**Summary: formation energy, shear modulus and bulk modulus of crystals that contain selenium**

Using UPET with PET-MAD-S 1.6, I calculated the formation energy, shear modulus and bulk modulus of 16 crystals that contain selenium, and these are the values.

| crystal | structure | formation energy (eV/atom) | shear modulus (GPa) | bulk modulus (GPa) |
|---|---|---|---|---|
| Mg3Cd3Te2SeS3 | P31m | -1.0332 | 16.2 | 48 |
| CuPSe | Pnma | -0.1991 | 31.7 | 72 |
| Zn3Hg3TeSe5 | P31m | -0.5049 | 18.2 | 50 |
| Mg4TeSeS2 | P3m1 | -1.4389 | 18.1 | 48 |
| Be3Cd4Te6Se | Cm | -0.5351 | 20.9 | 45 |
| Mg3Cd5SeS7 | R3m | -1.1216 | 16.4 | 58 |
| In4Cu4Se5S3 | Imm2 | -0.5877 | 22.4 | 62 |
| MgZn4Cd3Se3S5 | Cm | -0.9565 | 21.6 | 61 |
| Mg4CdSe5 | R3m | -1.3299 | 17.3 | 48 |
| Ge2Pb2TeSe3 | Cm | -0.3738 | 9.9 | 23 |
| ZnCu2SiSe3S | P1 | -0.5463 | 30.2 | 69 |
| Mg3Cd3TeSe2S3 | P31m | -1.1029 | 17.4 | 51 |
| Zn4TeSeS2 | Amm2 | -0.8299 | 29.8 | 62 |
| Mg2Cd2Te3Se | Amm2 | -0.8901 | 13.0 | 39 |
| Hg3Te2Se | Imm2 | -0.2222 | 11.7 | 41 |
| Mg3Zn2Cd3Se3S5 | Cm | -1.1249 | 19.9 | 57 |

The highest shear modulus I found is that of CuPSe (31.7 GPa). The lowest shear modulus is that of Ge2Pb2TeSe3 (9.9 GPa). The shear modulus and the bulk modulus tend to go together: a higher shear modulus mostly comes with a higher bulk modulus. One exception is Be3Cd4Te6Se: its shear modulus is higher than that of Mg3Cd5SeS7 (20.9 GPa against 16.4 GPa), yet its bulk modulus is lower (45 GPa against 58 GPa). Averaged over the 3 crystals that contain copper, the shear modulus is 28.1 GPa, against 17.7 GPa for the rest.